### Calculated lattice parameter c, volume per atom and formation energy of crystals of space group C222_1

For 6 crystals of space group C222_1 I ran PBE+D3(BJ) calculations in CP2K. The table shows the resulting lattice parameter c, volume per atom and formation energy. The average atomic mass is fixed by the formula, so it doesn't depend on the calculations.

```
crystal   c (Å)  volume per atom (Å³)  mean atomic mass (u)  formation energy (eV/atom)
In3SbP2   6.130                  28.6                    88                      -0.123
In3AsP2   5.983                  26.8                    80                      -0.192
AlGa2As3  5.689                  23.0                    65                      -0.351
GeO2      8.495                  15.8                    35                      -1.465
SnSiO4    7.356                  15.5                    35                      -2.029
SiGeO4    6.880                  13.8                    27                      -2.103
```

Ranked by formation energy, the crystals come out in precisely the order they have when ranked by volume per atom. In3SbP2 has the largest volume per atom in the table at 28.6 Å³, and SiGeO4 has the smallest volume per atom at 13.8 Å³.